Listed are 7 crystals that contain hafnium and their net spin moments per atom. The calculations used WC and were carried out in SIESTA. The structures come from an earlier relaxation with PBE. The mean atomic mass is not a calculated result. It follows from the chemical formula.

```
crystal              mean atomic mass (u)  net moment per atom (μB)
Hf2TiMoSi2 (P2_1/m)                    93                       0.1
HfFeCu6Sb4 (I4mm)                      92                       0.2
ZrHfCo6B (P4mm)                        70                       0.3
Hf2CoNi3Si4 (C222)                     70                       0.1
ZrHfCrN3 (I4mm)                        61                       0.5
HfFe2PbO6 (R32)                        59                       0.7
BaHfFe2O6 (R32)                        52                       0.8
```

Of the crystals listed, 3 contain iron. Their mean net spin moment per atom is 0.6 μB, while the remaining crystals average 0.2 μB. Where the net spin moment per atom is larger, the mean atomic mass is mostly lower. Compare HfFeCu6Sb4 with Hf2CoNi3Si4. With 0.2 μB against 0.1 μB, HfFeCu6Sb4 has the larger net spin moment per atom. Its mean atomic mass, however, is higher, at 92 u against 70 u.